# Refractive index, minimum direct gap and lattice parameter a for a set of crystals with the cubic perovskite structure that contain oxygen

The table below lists refractive index, minimum direct gap and lattice parameter a for 9 crystals with the cubic perovskite structure that contain oxygen. All values were calculated at the PBEsol level with VASP.

| crystal | long-wavelength refractive index | minimum direct gap (eV) | a (Å) |
|---|---|---|---|
| YAlO3 | 2.16 | 3.4 | 3.677 |
| AlBiO3 | 2.86 | 1.9 | 3.754 |
| LuGaO3 | 2.24 | 3.8 | 3.775 |
| MgTiO3 | 2.53 | 2.2 | 3.802 |
| NaTaO3 | 2.30 | 3.0 | 3.949 |
| TaAgO3 | 2.60 | 2.1 | 3.955 |
| KNbO3 | 2.56 | 2.2 | 3.986 |
| RbTaO3 | 2.41 | 2.5 | 4.028 |
| PbZrO3 | 2.64 | 2.4 | 4.143 |

Of the crystals listed, LuGaO3 has the largest minimum direct gap, at 3.8 eV, and AlBiO3 the smallest, at 1.9 eV. The minimum direct gap and the refractive index broadly move in opposite directions: a larger minimum direct gap usually comes with a lower refractive index. A counterexample is PbZrO3 against MgTiO3: its minimum direct gap is larger (2.4 eV against 2.2 eV), but its refractive index of 2.64 is higher than the 2.53 of MgTiO3.